The Debye temperature and shear modulus of 8 crystals that contain cadmium follow. They were calculated with MACE, using MACE-MPA-0. The mass column needs no calculation. The formula fixes it.

```
crystal    structure  elastic Debye temperature (K)  shear modulus (GPa)  mean atomic mass (u)
CaMg3CdO5       Imm2                         604.77                   75                    31
CdTeO4        Pmn2_1                         232.35                   16                    51
MgCdSn2O4         Pm                         221.25                   16                    55
GaInCdS4        P222                         241.16                   18                    61
Zn2CdHgS4      P-42m                         247.14                   23                    72
La2CdS4       spinel                         211.52                   16                    74
Cd4SeS3        Pm-3m                         267.96                   30                    78
SrCaCd2      Heusler                         194.51                   16                    88
```

In most cases a higher shear modulus goes with a higher Debye temperature. This is a tendency, not a law.